### The volume per atom and density of crystals that contain germanium from calculation

I calculated the volume per atom and density of 11 crystals that contain germanium with PET-OMAD-S, using UPET, and collect the results in the table below. I obtained the mean atomic mass from the chemical formula alone, not from the calculations.

<table>
<tr><th>crystal</th><th>structure</th><th>volume per atom (Å³)</th><th>mean atomic mass (u)</th><th>density (g/cm³)</th></tr>
<tr><td>Au3Ge</td><td>Fm-3m</td><td>17.404</td><td>165.9</td><td>15.8</td></tr>
<tr><td>Pd2Ir2SiGe</td><td>P3m1</td><td>14.473</td><td>116.3</td><td>13.3</td></tr>
<tr><td>Ta4Ge3</td><td>R3m</td><td>16.781</td><td>134.5</td><td>13.3</td></tr>
<tr><td>Pd2Ge</td><td>P6_3/mmc</td><td>14.579</td><td>95.2</td><td>10.8</td></tr>
<tr><td>NiIrSiGe</td><td>Pmc2_1</td><td>13.653</td><td>87.9</td><td>10.7</td></tr>
<tr><td>HfTiSiGe</td><td>Pm</td><td>16.170</td><td>81.8</td><td>8.4</td></tr>
<tr><td>RuGeSe4</td><td>Cmmm</td><td>21.604</td><td>81.6</td><td>6.3</td></tr>
<tr><td>LiLaZn4Ge4</td><td>P4mm</td><td>18.707</td><td>69.8</td><td>6.2</td></tr>
<tr><td>Sc2GeTe2Se2</td><td>I-4m2</td><td>25.555</td><td>82.2</td><td>5.3</td></tr>
<tr><td>SiGeSn2</td><td>P2/m</td><td>27.617</td><td>84.5</td><td>5.1</td></tr>
<tr><td>GeS2</td><td>I-42d</td><td>23.440</td><td>45.6</td><td>3.2</td></tr>
</table>

The volume per atom ranges from 13.653 Å³ for NiIrSiGe to 27.617 Å³ for SiGeSn2. The density and the volume per atom broadly run against each other in this table. A higher density usually comes with a smaller volume per atom. I find a departure from this tendency in Au3Ge and NiIrSiGe. The density is 15.8 g/cm³ for Au3Ge and 10.7 g/cm³ for NiIrSiGe, so it is higher for Au3Ge, yet the volume per atom of Au3Ge, 17.404 Å³, is larger than the 13.653 Å³ of NiIrSiGe. The higher density of Au3Ge compared with NiIrSiGe, despite its larger volume per atom, follows from its mean atomic mass: 165.9 u for Au3Ge against 87.9 u for NiIrSiGe.